Using Quantum ESPRESSO with AM05, we computed the densities of states near the Fermi level of 9 crystals of two elements, and the table reports the results. All structures used here were relaxed beforehand with r2SCAN. The mean atomic mass needs no calculation, since it follows from the chemical formula alone.

\begin{tabular}{lrr}
\hline
crystal & DOS within 0.2 eV of the Fermi level (states/eV per atom) & mean atomic mass (u) \\
\hline
ZrPt (CsCl type) & 1.04 & 143.15 \\
YS (rock salt) & 0.45 & 60.48 \\
ZrMo2 (cubic Laves) & 0.56 & 94.37 \\
Hf2Rh (I4/mcm) & 1.18 & 153.30 \\
Nb3Si (Pm-3n) & 1.35 & 76.70 \\
TaCo3 (Cu3Au type) & 1.07 & 89.44 \\
YSe (rock salt) & 0.51 & 83.94 \\
Zr2N (rutile) & 0.51 & 65.48 \\
YO (rock salt) & 0.40 & 52.45 \\
\hline
\end{tabular}

In general, the mean atomic mass is higher where the density of states near the Fermi level is higher, with some exceptions. Nb3Si runs against this trend. Its density of states near the Fermi level is higher than that of ZrPt (1.35 states/eV per atom against 1.04 states/eV per atom), yet its mean atomic mass is lower (76.70 u against 143.15 u). The 3 crystals that contain yttrium have a mean density of states near the Fermi level of 0.45 states/eV per atom, the others one of 0.95 states/eV per atom. The density of states near the Fermi level ranges from 0.40 states/eV per atom for YO to 1.35 states/eV per atom for Nb3Si. For YO 0.40 states/eV per atom, YS 0.45 states/eV per atom, YSe 0.51 states/eV per atom, which varies one element down a group of the periodic table, each step raises the density of states near the Fermi level.